Point defects in crystals that contain molybdenum: maximum gap near the Fermi level, change in volume per atom, maximum atomic spin moment and distance to the site's neighbours

Below you'll find maximum gap near the Fermi level, change in volume per atom, maximum atomic spin moment and distance to the site's neighbours for 8 point defects in crystals that contain molybdenum. These are calculated values (PBE, run in VASP).

| crystal | crystal structure | defect | max. gap near the Fermi level (eV) | change in volume (%) | max. spin moment of an atom (μB) | mean distance to neighbours (Å) |
|---|---|---|---|---|---|---|
| TiV2MoO10 | P4mm | N-doped, cell of 28 atoms | 0.4 | -1.287 | 0.585 | 1.8113 |
| WMoPb2O8 | I-4 | Ga-doped, cell of 24 atoms | 1.2 | -0.800 | 0.409 | 2.7142 |
| SrMoO4 | I4_1/a | V-doped, cell of 24 atoms | 3.4 | -0.642 | 0.192 | 1.7330 |
| Li2ZrMoO6 | R3 | Co-doped, cell of 40 atoms | 0.7 | -0.093 | 2.290 | 2.0679 |
| Ba2ZnMoO6 | Fm-3m | N-doped, cell of 40 atoms | 1.7 | 0.503 | 0.263 | 1.9277 |
| CaMoO4 | I4_1/a | 6.25% N | 2.2 | 0.674 | 0.473 | 1.8379 |
| Li2HfMoO6 | R3 | Nb-doped, cell of 40 atoms | 2.4 | 0.826 | 0.138 | 2.0002 |
| Ca2WMoO8 | C2 | 12.5% N | 2.2 | 2.723 | 0.470 | 1.8435 |

V-doped SrMoO4 has the largest maximum gap near the Fermi level in the table (3.4 eV), and N-doped TiV2MoO10 has the smallest maximum gap near the Fermi level (0.4 eV). There is a general tendency for the maximum atomic spin moment to be smaller where the maximum gap near the Fermi level is larger, with some exceptions. A case that breaks the pattern is CaMoO4 with 6.25% N. Its maximum gap near the Fermi level is larger than that of Ga-doped WMoPb2O8 (2.2 eV vs. 1.2 eV), and still its maximum atomic spin moment is larger, 0.473 μB against 0.409 μB for Ga-doped WMoPb2O8.